The following 7 crystals that contain zinc are listed with their maximum atomic orbital moment and maximum atomic spin moment, as calculated in VASP 6.6.1 with PBEsol+SOC. The crystal structures were relaxed beforehand with PBEsol. The column of mean atomic mass follows directly from each formula.

| crystal | mean atomic mass (u) | max. orbital moment of an atom (μB) | max. spin moment of an atom (μB) |
|---|---|---|---|
| MgV2ZnO6 (Amm2) | 28.76 | 0.024 | 1.007 |
| V2Zn3Al3 (C222) | 47.37 | 0.008 | 0.582 |
| ZnFe2Co4Si (P4/mmm) | 55.11 | 0.050 | 2.739 |
| V2Zn5Al (C222) | 56.97 | 0.029 | 1.760 |
| ZnFeCo2 (Heusler) | 59.77 | 0.050 | 2.581 |
| VZn3 (Fmmm) | 61.77 | 0.046 | 1.990 |
| Mn3ZnGe2 (P6/mmm) | 62.58 | 0.008 | 1.659 |

Maximum atomic spin moment ranges from 0.582 μB for V2Zn3Al3 to 2.739 μB for ZnFe2Co4Si. Maximum atomic orbital moment and maximum atomic spin moment tend to rise together: where maximum atomic orbital moment is larger, maximum atomic spin moment is mostly larger. One exception: MgV2ZnO6, with maximum atomic orbital moment 0.024 μB, has a maximum atomic spin moment of 1.007 μB, while Mn3ZnGe2, with maximum atomic orbital moment 0.008 μB, has 1.659 μB. So MgV2ZnO6 has the larger maximum atomic orbital moment but its maximum atomic spin moment is smaller. Crystals that contain vanadium (4 of them) average 1.335 μB in maximum atomic spin moment. The remaining crystals average 2.326 μB.